Bulk modulus, volume per atom and density, crystals of space group Pmn2_1

15 crystals of space group Pmn2_1 with their bulk modulus, volume per atom and density, calculated with PET-MAD-S 1.6 in UPET. Mean atomic mass follows from the formula, not from the calculations.

```
crystal	bulk modulus (GPa)	mean atomic mass (u)	volume per atom (Å³)	density (g/cm³)
Ag3Au3Sn2	84.5	144	19.18	12.47
IrTeSe	106.8	133	21.96	10.05
OsTeSe	126.6	132	21.02	10.45
GePb2C	56.3	125	24.76	8.37
HgCdSe2	47.4	118	29.33	6.67
TaPtSi2	161.6	108	15.84	11.32
CuAgPdSn	106.5	99	16.21	10.16
In2SbP	52.0	96	29.95	5.30
ZrPtSi2	144.5	86	15.74	9.03
Zr2AlSb	107.2	83	21.19	6.49
ZrTaSi2	166.0	82	16.19	8.42
Mg2GaAgSe4	49.6	68	25.67	4.38
LaTiSi2	88.5	61	19.55	5.16
ZrTiSi2	132.1	49	16.27	4.98
ScNbB2	164.8	40	12.14	5.45
```

Mostly, a crystal with a larger volume per atom has a lower bulk modulus. IrTeSe and Ag3Au3Sn2 go against this. IrTeSe has the larger volume per atom (21.96 Å³ against 19.18 Å³) but a higher bulk modulus (106.8 GPa against 84.5 GPa). Despite close volume per atom values of 16.21 Å³ and 16.19 Å³, CuAgPdSn and ZrTaSi2 differ clearly in bulk modulus: 106.5 GPa and 166.0 GPa. ZrTaSi2 has the highest bulk modulus (166.0 GPa), and HgCdSe2 has the lowest bulk modulus (47.4 GPa).